The table below lists the formation energy, density and volume per atom of 12 crystals of space group P-62m that contain oxygen, calculated with MACE-MPA-0 in MACE 0.3.16. Unlike the other columns, the mean atomic mass is not calculated but simply read off from the formula.

```
crystal     formation energy (eV/atom)  density (g/cm³)  mean atomic mass (u)  volume per atom (Å³)
Li4Te6CO                       -0.3133            4.816                 68.45                23.600
Hf3Sn3O2                       -1.4146            9.561                115.45                20.052
BaSr5O6                        -2.7376            5.095                 55.95                18.237
Y3TiO6                         -3.4051            3.870                 41.06                17.616
CaCd5O6                        -1.4684            5.974                 58.18                16.172
Ba2H3NO6                       -1.7097            3.882                 32.31                13.821
K3Nb3B2O12                     -2.6273            3.683                 30.48                13.744
K3Ta3B2O12                     -2.8054            5.374                 43.69                13.500
ZrO                            -2.4614            6.774                 53.61                13.142
Sr2H3NO6                       -1.7326            3.371                 24.02                11.834
ZrTi5O6                        -2.5111            5.556                 35.55                10.623
TiO                            -2.5221            5.147                 31.93                10.303
```

In most cases, a crystal with a larger volume per atom also has a higher mean atomic mass, though this should be read as a tendency rather than a strict rule. The tendency does not hold for Ba2H3NO6 and ZrO. With a larger volume per atom (13.821 Å³ against 13.142 Å³), Ba2H3NO6 still has a lower mean atomic mass (32.31 u against 53.61 u). The volume per atom ranges from 10.303 Å³ for TiO up to 23.600 Å³ for Li4Te6CO.